We start from 10 crystals of space group P-62m that contain gallium. For each of them the table gives the lattice parameter a and elastic constant C44, calculated at the PET-OMat-S level with UPET.

| crystal | a (Å) | C44 (GPa) |
|---|---|---|
| Zr6GaTe2 | 7.654 | 54 |
| GaAu6Si2 | 7.748 | 1 |
| GaPd2 | 7.231 | 59 |
| HfZnGa | 7.451 | 69 |
| YGaPt | 7.408 | 51 |
| GaNi6Si2 | 6.561 | 92 |
| Sc3Al3Ga2Ni | 6.672 | 92 |
| CrGaP | 6.451 | 40 |
| LaMgGa | 7.593 | 43 |
| Hf6Ga2Re | 7.781 | 69 |

We looked for a link between the lattice parameter a and the elastic constant C44 in this table and found none that is clear. Compare GaAu6Si2 and Hf6Ga2Re. The lattice parameter a hardly differs (7.748 Å against 7.781 Å), while the elastic constant C44 differs clearly (1 GPa against 69 GPa).